This table covers 10 point defects in crystals that contain selenium. The change in volume per atom, distance to the site's neighbours and maximum gap near the Fermi level shown for each were computed with HSE06, and the runs were done in the unnamed plane-wave code.

```
crystal      crystal structure                      defect  change in volume (%)  mean distance to neighbours (Å)  max. gap near the Fermi level (eV)
InCuSe2                  I-42d                      10% Be                  −0.2                            2.287                               0.782
CdSe               zinc blende  Ga-doped, cell of 32 atoms                  −0.1                            2.503                               1.302
Cu2ZnSnSe4                 I-4  Cl-doped, cell of 40 atoms                   0.7                            2.643                               0.593
GaCuSe2                  I-42d                      25% Cd                   6.7                            2.646                               0.946
Cu3PSe4                 Pmn2_1                    16.7% Hg                   5.4                            2.710                               0.354
Ga2TeSe2                I4_1md  Sn-doped, cell of 40 atoms                   1.5                            2.784                               1.310
GaAgSe2                  I-42d  Cl-doped, cell of 32 atoms                   1.9                            2.800                               1.247
BaAgSeF                 P4/nmm  Rb-doped, cell of 32 atoms                   1.4                            2.821                               2.176
CuAgHgSiSe4                I-4  Bi-doped, cell of 32 atoms                   2.0                            2.848                               0.418
Pb7Se2S5                   P-1  Au-doped, cell of 28 atoms                  −1.1                            2.984                               0.889
```

In this table, Rb-doped BaAgSeF has the largest maximum gap near the Fermi level, at 2.176 eV, and Cu3PSe4 with 16.7% Hg the smallest, at 0.354 eV. Knowing the maximum gap near the Fermi level of a crystal here tells you little about its change in volume per atom.